This table collects the work function and density of states near the Fermi level of 13 films with (100) faces. Each value was calculated in GPAW with LDA. Before these calculations, all structures were relaxed with PBEsol.

| crystal | crystal structure | film | work function (eV) | DOS within 0.2 eV of the Fermi level (states/eV per atom) |
|---|---|---|---|---|
| V3B4(100) | Immm | 7.4 Å | 4.85 | 0.447 |
| Pd2SiGe(100) | P2_1 | 4.9 Å | 4.75 | 0.322 |
| TiSi(100) | – | 7 Å, Ti at the surface | 4.14 | 0.707 |
| RhO2(100) | rutile | 8.9 Å | 6.74 | 0.859 |
| Al6In(100) | – | 14 Å, Al at the surface | 4.16 | 0.430 |
| TiAg(100) | P4/nmm | 10.1 Å | 3.99 | 0.793 |
| LiZrSiAs(100) | P4/nmm | 7.3 Å | 4.17 | 0.484 |
| LaIr2Si2(100) | P4/nmm | 8.4 Å | 4.27 | 0.528 |
| TiPdSi2(100) | Pmn2_1 | 5.9 Å | 4.78 | 0.670 |
| Zr2SiGe(100) | Pmn2_1 | 11.5 Å | 3.78 | 0.452 |
| Hf4CdPt(100) | C2/m | 11.3 Å | 4.34 | 1.284 |
| CoPd(100) | – | 8 Å, Pd at the surface | 4.89 | 1.135 |
| TaSiAs(100) | P4/nmm | 3.5 Å | 5.03 | 0.526 |

Within this set, the work function does not follow the density of states near the Fermi level in any clear way. Among these crystals, RhO2(100) has the largest work function, at 6.74 eV, and Zr2SiGe(100) the smallest, at 3.78 eV.